The table gives electron affinity, maximum atomic spin moment, surface energy and ionisation energy of 8 films with (110) faces. These are calculated values, obtained with r2SCAN in the unnamed plane-wave code.

| crystal | crystal structure | film | electron affinity (eV) | max. spin moment of an atom (μB) | surface energy (J/m²) | ionisation energy (eV) |
|---|---|---|---|---|---|---|
| NiAsO4(110) | I4_1md | 13.2 Å | 7.4 | 1.00 | 0.8 | 7.527 |
| NiWO4(110) | P2/c | 10.6 Å | 6.2 | 1.67 | 1.0 | 7.782 |
| TaCrO4(110) | I4_1md | 9.3 Å | 5.0 | 2.37 | 1.4 | 6.779 |
| NbVO4(110) | I4_1md | 7.0 Å | 4.9 | 1.47 | 1.1 | 5.382 |
| NiMoO4(110) | Cmcm | 9.4 Å | 4.1 | 1.71 | 2.3 | 5.282 |
| Ba2FeBiO6(110) | Fm-3m | 8.7 Å | 4.1 | 3.97 | 0.8 | 5.095 |
| MgVO3(110) | Cmcm | 9.3 Å | 3.1 | 0.79 | 1.3 | 4.484 |
| Cs2TlMoF6(110) | Fm-3m | 10.1 Å | 2.2 | 1.69 | 0.3 | 3.544 |

Knowing the electron affinity of a crystal in this table does not help predict its maximum atomic spin moment. Ba2FeBiO6(110) has the largest maximum atomic spin moment in the table, at 3.97 μB. MgVO3(110) has the smallest, at 0.79 μB.